Given below are formation energy, mean nearest-neighbour distance, degree of spin polarisation near the Fermi level and maximum atomic spin moment of 7 crystals of space group P4/mmm, as calculated with PBEsol using VASP.

| crystal | formation energy (eV/atom) | mean nearest-neighbour distance (Å) | degree of spin polarisation (%) | max. spin moment of an atom (μB) |
|---|---|---|---|---|
| LaVN2 | −0.5616 | 2.3355 | 77.8 | 1.78 |
| Mn4Co3Pt | −0.0300 | 2.4728 | 76.7 | 3.29 |
| Co3Cu | 0.0980 | 2.4357 | 71.5 | 1.58 |
| LaFe2BiO6 | −1.8422 | 2.0591 | 66.2 | 2.50 |
| CoPd3 | 0.1298 | 2.6043 | 58.6 | 2.06 |
| Ba2VCrO6 | −2.6073 | 2.0972 | 38.1 | 2.04 |
| MnAlRu6 | 0.0254 | 2.6065 | 3.8 | 1.52 |

Where the formation energy is higher, the mean nearest-neighbour distance is usually larger as well. Compare Co3Cu (formation energy 0.0980 eV/atom, mean nearest-neighbour distance 2.4357 Å) with Mn4Co3Pt (formation energy −0.0300 eV/atom, mean nearest-neighbour distance 2.4728 Å). Co3Cu has the higher formation energy, yet the smaller mean nearest-neighbour distance. MnAlRu6 has the largest mean nearest-neighbour distance in the table, at 2.6065 Å. LaFe2BiO6 has the smallest, at 2.0591 Å.